UPET was used with PET-MAD-S 1.6+D3(BJ) to calculate distance to the site's neighbours and change in volume per atom. The calculations cover 14 point defects in crystals that contain tellurium. The table below gives the results.

| crystal | crystal structure | defect | mean distance to neighbours (Å) | change in volume (%) |
|---|---|---|---|---|
| BiSb3Te6 | R3m | As-doped, cell of 30 atoms | 2.75 | -1.8 |
| LiGaTe2 | R3m | 25% Hg | 2.84 | 4.1 |
| VAg3Te4 | P-43m | Bi-doped, cell of 32 atoms | 2.75 | -0.9 |
| GaTlTeSe | R3m | Bi-doped, cell of 28 atoms | 2.70 | 0.2 |
| MgCd4Te2Se3 | Cm | Ga-doped, cell of 30 atoms | 2.51 | -1.1 |
| Cs2Te5 | Cmcm | 12.5% Ba | 3.82 | -2.7 |
| ZnCdTe2 | R3m | 14.3% Al | 2.63 | -1.1 |
| Sb2Te3 | R-3m | 4.76% As | 2.97 | -1.7 |
| MgAg2SnTe4 | I-42m | In-doped, cell of 40 atoms | 2.83 | 0.7 |
| BiTe | P-3m1 | As-doped, cell of 36 atoms | 3.03 | -1.2 |
| Sb4Te3Se3 | P-1 | As-doped, cell of 30 atoms | 2.73 | -0.7 |
| Ga2TeSe | R3m | Bi-doped, −1% biaxial strain in the (0001) plane, cell of 28 atoms | 2.65 | 0.2 |
| LiIn2AgTe4 | I-4 | Na-doped, cell of 32 atoms | 2.91 | 2.0 |
| W3MoTe8 | Pmm2 | Bi-doped, cell of 24 atoms | 2.85 | -0.5 |

No clear tendency links the distance to the site's neighbours to the change in volume per atom in these data. For Cs2Te5 with 12.5% Ba, the distance to the site's neighbours is 3.82 Å. No other crystal in the table reaches this value. At the other end, Ga-doped MgCd4Te2Se3 has the smallest distance to the site's neighbours, 2.51 Å. Consider the 4 crystals that contain selenium. Their distance to the site's neighbours averages 2.65 Å. The remaining crystals average 2.94 Å.